PySCF 2.15.1 calculations at the PBE0 level gave the band gaps of 11 crystals that contain strontium shown in the table. All structures used here had previously been relaxed with PBEsol. The mean atomic mass given in the table is obtained from the formula, not from the calculations.

```
crystal          structure  mean atomic mass (u)  band gap (eV)
SrTe             rock salt                 107.6           3.18
SrTiO3    cubic perovskite                  36.7           4.00
SrHF          half-Heusler                  35.9           6.85
Sr4Te3S              Pm-3m                  95.7           3.45
SrTiO3                P4mm                  36.7           4.01
SrSnTe2             P4/mmm                 115.4           1.14
Sr3SnTe4             Pm-3m                 111.5           1.39
SrCaAsI               Pmm2                  82.4           2.04
Sr3PbO               Pm-3m                  97.2           0.00
SrCaAsCl              Pmmm                  59.5           1.40
SrSe             rock salt                  83.3           4.13
```

There is a tendency for the mean atomic mass to be lower in crystals whose band gap is larger. The trend is broken by Sr4Te3S and SrCaAsCl. With 3.45 eV, Sr4Te3S has a larger band gap than SrCaAsCl with 1.40 eV, but the mean atomic mass of Sr4Te3S (95.7 u) is higher than that of SrCaAsCl (59.5 u). Of all crystals in the table, SrHF has the largest band gap, at 6.85 eV. Sr3PbO has the smallest, at 0.00 eV. For Sr3SnTe4 and SrCaAsCl, the band gap is nearly the same (1.39 eV, 1.40 eV), whereas the mean atomic mass is 111.5 u for Sr3SnTe4 and 59.5 u for SrCaAsCl.